# Calculated density of states near the Fermi level and density for crystals of space group C2/m

This data set contains 7 crystals of space group C2/m. For each, CP2K 2026.2 with PBE provides the calculated density of states near the Fermi level and density.

```
crystal,DOS within 0.2 eV of the Fermi level (states/eV per atom),density (g/cm³)
Ni3Sn4,0.5,8.17
BaHgPb,0.3,8.66
Ta2Nb4C3,0.3,10.04
WAs2,0.4,10.63
HfTiNb2C4,0.3,8.41
Sr2ZrNbO6,0.2,5.42
InCuTe2,0.7,6.96
```

InCuTe2 has the highest density of states near the Fermi level in the table, at 0.7 states/eV per atom, and Sr2ZrNbO6 has the lowest, at 0.2 states/eV per atom. The density of states near the Fermi level and the density show no clear relation in this table. The 3 crystals that contain niobium have a mean density of states near the Fermi level of 0.3 states/eV per atom. The others average 0.5 states/eV per atom.